Formation energy and mean nearest-neighbour distance of crystals of three elements

This table lists the formation energy and mean nearest-neighbour distance of 10 crystals of three elements, which I calculated with PBEsol in VASP 6.6.1.

| crystal | formation energy (eV/atom) | mean nearest-neighbour distance (Å) |
|---|---|---|
| Ca3NbO4 (Pm-3m) | -2.5715 | 2.3167 |
| SiGeO4 (Cc) | -2.2655 | 1.6393 |
| Zr3HfN4 (P-3m1) | -1.9315 | 2.2652 |
| Na7LiSe4 (P-43m) | -1.0483 | 2.8693 |
| Zr4AlIn (P-6m2) | -0.3301 | 2.8577 |
| Ga3InP4 (P3m1) | -0.3188 | 2.3847 |
| Al7Sb3P4 (R3m) | -0.2936 | 2.4427 |
| CdAuSi8 (Cmmm) | 0.2054 | 2.4445 |
| Si2GeC (Pm) | 0.7081 | 2.0387 |
| Si2Ge3C3 (P3m1) | 1.0494 | 1.9929 |

The mean nearest-neighbour distance and the formation energy do not follow each other in any clear way here. I find the highest formation energy for Si2Ge3C3 (1.0494 eV/atom) and the lowest formation energy for Ca3NbO4 (-2.5715 eV/atom).